**Computed values for films with (001) faces: mean nearest-neighbour distance, electron affinity and band gap**

Here we have 16 films with (001) faces. For each one the table gives the mean nearest-neighbour distance, electron affinity and band gap. These are calculated values, from r2SCAN runs in the unnamed plane-wave code.

| crystal | crystal structure | film | mean nearest-neighbour distance (Å) | electron affinity (eV) | band gap (eV) |
|---|---|---|---|---|---|
| Ag2CO3(001) | P2_1/m | 9.8 Å | 1.572 | 5.00 | 1.40 |
| MgSiO3(001) | C2/m | 16.7 Å | 1.690 | 2.81 | 3.48 |
| Na2Be2O3(001) | P2_1/c | 7.4 Å | 1.770 | 1.26 | 3.59 |
| RuWO4(001) | P-42_1m | 5.7 Å | 1.829 | 4.90 | 0.79 |
| TaGaO4(001) | P2/c | 9.9 Å | 1.891 | 3.81 | 3.43 |
| Ca2VN3(001) | C2/c | 11.5 Å | 1.973 | 2.69 | 1.88 |
| ZrHfO4(001) | P-42_1m | 12.9 Å | 2.002 | 1.77 | 4.15 |
| SrHfO3(001) | Pnma | 5.7 Å | 2.073 | 1.74 | 3.72 |
| LaRhO3(001) | Pnma | 10.9 Å | 2.090 | 3.97 | 0.45 |
| LaBiO4(001) | C2/c | 4.1 Å | 2.147 | 4.48 | 1.61 |
| LaYO3(001) | C2/m | 17.2 Å | 2.281 | 1.19 | 4.03 |
| MgNb2S4(001) | Pnnm | 8.4 Å | 2.431 | 4.18 | 0.16 |
| HfSe2(001) | P2_1/c | 6.6 Å | 2.529 | 4.72 | 1.72 |
| ZnSb(001) | Pbca | 12.1 Å | 2.599 | 4.20 | 0.49 |
| InSb(001) | Pa-3 | 7.9 Å | 2.808 | 3.95 | 0.76 |
| NaSb(001) | P2_1/c | 16.4 Å | 3.038 | 2.52 | 1.00 |

For Ag2CO3(001) the electron affinity is 5.00 eV. No crystal in the table goes above that. For LaYO3(001) it is 1.19 eV, and none goes below. Now compare band gap and electron affinity. Crystals with a larger band gap mostly have a smaller electron affinity. This is a tendency, not a strict rule. Not every pair follows the trend. For Ag2CO3(001) the band gap is 1.40 eV and the electron affinity is 5.00 eV. For LaRhO3(001) they are 0.45 eV and 3.97 eV. So Ag2CO3(001) has the larger band gap, but its electron affinity is larger.